## Table of formation energy and effective electron mass for crystals of space group P1

For this exercise we computed the formation energy and effective electron mass of 13 crystals of space group P1 with PBEsol, using CP2K, and collected the results in the following table. Keep in mind that the mean atomic mass needs no calculation at all: the formula alone determines it.

```
crystal        formation energy (eV/atom)  mean atomic mass (u)  electron mass (mₑ)
W2MoTeO12                          -1.784                  49.0               0.748
ZrSiGeSnO8                         -2.129                  36.6               0.875
Ba4Si3GeO12                        -2.830                  44.9               0.477
ZrSi2GeN4O2                        -1.432                  30.8               1.340
Ba4SiGe3O12                        -2.466                  49.4               0.428
ScAlGa2In4O12                      -2.000                  43.1               0.223
TiSi2GeN4O2                        -1.436                  26.5               1.898
HfSi2Ge2SnN8                       -0.542                  43.6               0.324
SiGe2SnO8                          -1.725                  35.0               0.569
Y2TaNbO8                           -3.267                  48.3               1.367
Ta2SbAsO8                          -2.239                  57.2               1.553
BiSbAsPO10                         -1.203                  42.6               0.851
Si3GeN4O2                          -1.421                  24.5               0.554
```

The effective electron mass is largest for TiSi2GeN4O2, at 1.898 mₑ, and smallest for ScAlGa2In4O12, at 0.223 mₑ. For this set of crystals, the mean atomic mass neither rises nor falls in any recognisable way with the effective electron mass.

Calculations of this kind do not show whether all of these crystals can actually be made, and some of them exist only on paper.